Here we compare 13 sheets that contain oxygen by their electron affinity, minimum direct gap and energy above the bulk. All values come from calculations with r2SCAN+D3(BJ) in VASP.

| crystal | form | electron affinity (eV) | minimum direct gap (eV) | energy above the bulk (J/m²) |
|---|---|---|---|---|
| AlHO2 | 4 layers | 0.691 | 5.203 | 1.093 |
| LiHO | 4 layers | 0.587 | 4.572 | 0.469 |
| SbAsO4 | single layer | 2.703 | 4.300 | 0.456 |
| As2O3 | 2 layers | 2.033 | 4.230 | 0.207 |
| Mg2H2O3 | 2 layers | 0.544 | 3.444 | 0.606 |
| MgCdH4O4 | single layer | 1.196 | 3.300 | 0.615 |
| PbO | 2 layers | 2.128 | 3.109 | 0.355 |
| Hg4TeSO8 | single layer | 4.538 | 2.781 | 0.523 |
| V2O5 | 2 layers | 6.888 | 2.465 | 0.523 |
| PtO2 | 4 layers | 5.568 | 2.293 | 0.499 |
| Ge2CO2 | 2 layers | 5.650 | 2.115 | 0.471 |
| Au2SO4 | 4 layers | 4.325 | 1.736 | 0.358 |
| Tl2O | 2 layers | 3.788 | 1.141 | 0.354 |

In most cases, a crystal with a larger electron affinity shows a smaller minimum direct gap. V2O5 runs against this tendency: its electron affinity is larger than that of Tl2O (6.888 eV against 3.788 eV), yet its minimum direct gap is larger (2.465 eV against 1.141 eV).